**Table of crystals of space group P-6m2 with their minimum direct gaps**

The following table collects calculated minimum direct gaps for 12 crystals of space group P-6m2. We obtain them with rSCAN in VASP. The crystal structures come from an earlier relaxation with PBE. We take the mean atomic mass from the chemical formula. No calculation is needed for it.

```
crystal	minimum direct gap (eV)	mean atomic mass (u)
Y2Se2S	1.95	73.56
La2ZrS2N2	0.64	65.88
Mn2TeSe	1.16	79.11
Y2ZrS2N2	1.24	51.60
Lu2GaInO6	2.89	63.05
Sc2Se2S	1.47	55.98
Lu2ZrS2N2	1.58	76.19
La2Se2S	1.81	93.56
AlGaIn2S6	0.59	51.87
Sc2GaInO6	2.91	37.04
Al2GaInO6	2.42	33.45
GaInBi2O6	2.25	69.85
```

Knowing the mean atomic mass of a crystal in this table tells us little about its minimum direct gap. The smallest minimum direct gap belongs to AlGaIn2S6 (0.59 eV), the largest minimum direct gap to Sc2GaInO6 (2.91 eV). The minimum direct gap shows no steady trend as we replace one element by the next one down its group: Sc2Se2S 1.47 eV, Y2Se2S 1.95 eV, La2Se2S 1.81 eV. Splitting the table, we find a mean minimum direct gap of 2.62 eV for the 4 crystals that contain oxygen and of 1.30 eV for all others.